Values of elastic constant C12, formation energy and Young's modulus in crystals that contain chlorine

Using UPET and PET-MAD-S 1.6, we obtained the elastic constant C12, formation energy and Young's modulus of 9 crystals that contain chlorine, listed in the table that follows.

| crystal | structure | C12 (GPa) | formation energy (eV/atom) | Young's modulus (GPa) |
|---|---|---|---|---|
| Cs4ZnCl6 | Im-3m | 8.52 | -1.998 | 24 |
| BaCl2 | fluorite | 20.29 | -2.981 | 33 |
| LiAgCl2 | R-3m | 26.30 | -1.356 | 39 |
| LiTaNCl | P-6m2 | 119.61 | -0.999 | 97 |
| Cs3Rb2Cl5 | P4/mmm | 7.95 | -2.243 | 26 |
| Ca2ClF3 | R3m | 37.81 | -3.851 | 66 |
| Cs2ClF | R-3m | 11.72 | -2.547 | 23 |
| LiCuCl2 | P4/mmm | 41.65 | -1.252 | 47 |
| Li2HCl | R-3m | 28.49 | -1.174 | 38 |

As a rule, though not a strict one, the Young's modulus increases along with the elastic constant C12. Compare Cs2ClF and Cs3Rb2Cl5. Cs2ClF has the higher elastic constant C12, 11.72 GPa against 7.95 GPa, yet the Young's modulus of Cs2ClF, at 23 GPa, is lower than the 26 GPa of Cs3Rb2Cl5. Of all the entries, LiTaNCl reaches the highest elastic constant C12 (119.61 GPa), while Cs3Rb2Cl5 has the lowest elastic constant C12 (7.95 GPa).